The Fermi velocity and maximum atomic spin moment of 11 crystals that contain tin were calculated with PBE. The program was VASP 6.6.1. The results are in the table.

| crystal | structure | mean Fermi velocity (×10⁵ m/s) | max. spin moment of an atom (μB) |
|---|---|---|---|
| CoAuPtSn | F-43m | 3.39 | 1.662 |
| MnAuSn | half-Heusler | 8.33 | 3.993 |
| ZnFeNiSn | P4mm | 2.93 | 2.431 |
| Co2AgSn | F-43m | 2.13 | 1.612 |
| Li2MnSn | Heusler | 5.04 | 3.987 |
| CoAu2Sn | P-6m2 | 2.83 | 1.924 |
| CoCuAgSn | F-43m | 4.20 | 0.882 |
| MnPtSn | half-Heusler | 5.17 | 3.733 |
| TiSiSnC | Pmm2 | 2.59 | 0.775 |
| TiSiSnC | P3m1 | 1.88 | 0.172 |
| Ni3Sn | R-3m | 1.86 | 0.641 |

Crystals with a larger maximum atomic spin moment mostly have a higher Fermi velocity as well. The trend has exceptions. One is CoAu2Sn. Its maximum atomic spin moment is 1.924 μB, above the 0.882 μB of CoCuAgSn. But its Fermi velocity, 2.83 ×10⁵ m/s, is lower than the 4.20 ×10⁵ m/s of CoCuAgSn.